Calculated values for crystals that contain nickel, densities of states at the Fermi level

This memo covers 10 crystals that contain nickel. Their densities of states at the Fermi level come from PBEsol calculations run in VASP and are given in the table that follows. Before these calculations, all structures had been relaxed with PBE. The mean atomic mass is listed for reference only. It is taken from the formula and was not calculated.

| crystal | mean atomic mass (u) | DOS at the Fermi level (states/eV per atom) |
|---|---|---|
| NiB (Cmcm) | 34.75 | 0.280 |
| CoNiSi4 (R-3m) | 38.33 | 0.196 |
| Ni6Si2B (P-62m) | 46.57 | 0.453 |
| Fe3CoNi2P3 (Amm2) | 48.53 | 0.849 |
| CoNi2Cu3P3 (Amm2) | 51.10 | 0.526 |
| Fe4Ni (C2/m) | 56.41 | 0.883 |
| Fe5Co3Ni2 (Cmmm) | 57.34 | 1.089 |
| NiPd (R-3m) | 82.56 | 1.748 |
| Hf3CoNi2P3 (Amm2) | 89.41 | 0.573 |
| Nb2NiWMo4 (P4/mmm) | 101.52 | 1.231 |

The highest density of states at the Fermi level in the table belongs to NiPd, and the lowest density of states at the Fermi level belongs to CoNiSi4. Sorting by density of states at the Fermi level and by mean atomic mass gives broadly similar orders, since crystals with a higher density of states at the Fermi level tend to have a higher mean atomic mass. A counterexample: Fe4Ni (density of states at the Fermi level 0.883 states/eV per atom, mean atomic mass 56.41 u) and Hf3CoNi2P3 (density of states at the Fermi level 0.573 states/eV per atom, mean atomic mass 89.41 u). The density of states at the Fermi level of Fe4Ni is higher, yet its mean atomic mass is lower.